Values of static permittivity, electronic permittivity and minimum optical phonon frequency calculated for crystals that contain yttrium

The static permittivity, electronic permittivity and minimum optical phonon frequency reported here for 10 crystals that contain yttrium are calculated values. They were obtained with Quantum ESPRESSO, using PBEsol.

```
crystal    structure  static relative permittivity  electronic relative permittivity  min. optical phonon at Γ (cm⁻¹)
YCuO2       P6_3/mmc                            11                               5.1                               36
YHO2            Pnma                            11                               3.6                               74
YAl3N4          P3m1                            11                               5.8                               76
YCl3          P6_3/m                             9                               4.0                              106
Y3Al2InN6       P31m                            13                               6.7                              116
LaYO3           P3m1                            22                               4.7                              119
YAlO3           P3m1                            13                               4.1                              139
YH3O3           P6_3                            16                               3.5                              149
Y2O3            R-3c                            16                               4.2                              152
YGaN2          I-42d                            21                               7.4                              165
```

Of the crystals listed, YGaN2 has the highest minimum optical phonon frequency (165 cm⁻¹) and YCuO2 the lowest minimum optical phonon frequency (36 cm⁻¹). The static permittivities and minimum optical phonon frequencies in the table are broadly correlated: crystals with a higher static permittivity mostly show a higher minimum optical phonon frequency. An exception to this trend is LaYO3: its static permittivity is higher than that of Y2O3 (22 vs 16), yet its minimum optical phonon frequency is lower (119 cm⁻¹ vs 152 cm⁻¹).